**Calculated change in volume per atom and distance to the site's neighbours of point defects in crystals that contain niobium**

Calculations with SevenNet-l3i5 in SevenNet gave the change in volume per atom and distance to the site's neighbours of 8 point defects in crystals that contain niobium, which are collected in the table below.

| crystal | crystal structure | defect | change in volume (%) | mean distance to neighbours (Å) |
|---|---|---|---|---|
| NbAl6W | Cmmm | Sn-doped, cell of 32 atoms | 1.568 | 2.87 |
| K2TaNbO6 | Pm | 16.7% P | 31.404 | 2.75 |
| Ba2LaNbO6 | C2/m | Cl-doped, cell of 30 atoms | 3.491 | 2.60 |
| NbMoN2 | Imm2 | 12.5% S | 4.865 | 2.41 |
| NbMoCN | P3m1 | Cl-doped, cell of 36 atoms | 0.979 | 2.41 |
| Ta2NbCN2 | Pm | Sb-doped, cell of 36 atoms | 1.267 | 2.30 |
| TaNbC2 | R-3m | 6.25% N | -0.173 | 2.29 |
| TaNb4CN4 | P-6m2 | O-doped, cell of 40 atoms | -0.161 | 2.28 |

The largest change in volume per atom in the table was that of K2TaNbO6 with 16.7% P (31.404 %), and the smallest was that of TaNbC2 with 6.25% N (-0.173 %). The distance to the site's neighbours and the change in volume per atom generally rose together: a larger distance to the site's neighbours mostly went with a larger change in volume per atom. One exception was Sn-doped NbAl6W, whose distance to the site's neighbours of 2.87 Å was larger than the 2.41 Å of NbMoN2 with 12.5% S, while its change in volume per atom, 1.568 %, was smaller than that of NbMoN2 with 12.5% S, 4.865 %. For the 4 crystals in the table that contain carbon, the change in volume per atom averaged 0.478 %. The remaining crystals averaged 10.332 %.